**Calculated lattice parameter b, lattice parameter a and maximum zone-centre phonon frequency without LO shift in crystals of space group Pmm2 that contain selenium**

Calculations with LDA in VASP gave lattice parameter b, lattice parameter a and maximum zone-centre phonon frequency without LO shift for 7 crystals of space group Pmm2 that contain selenium. The table collects the results. Mean atomic masses come from the chemical formula alone.

```
crystal      b (Å)   a (Å)  max. phonon at Γ, no LO shift (cm⁻¹)  mean atomic mass (u)
SrTiSeO2     4.801  3.8132                                762.02                    49
BeCdTeSe     4.074  3.9898                                470.85                    82
ZnPbTeSe     5.701  4.2160                                216.67                   120
ZnCdTeSe     4.334  4.2936                                191.91                    96
Cd3HgTe2Se2  4.428  4.4239                                186.47                   119
CdHgTeSe     4.431  4.4262                                179.66                   130
CdSnTeSe     5.709  4.2965                                138.09                   109
```

Crystals with a higher maximum zone-centre phonon frequency without LO shift mostly have a smaller lattice parameter a. The rule has exceptions. One exception is Cd3HgTe2Se2. Its maximum zone-centre phonon frequency without LO shift of 186.47 cm⁻¹ exceeds the 138.09 cm⁻¹ of CdSnTeSe. Its lattice parameter a, 4.4239 Å, is nevertheless larger than the 4.2965 Å of CdSnTeSe.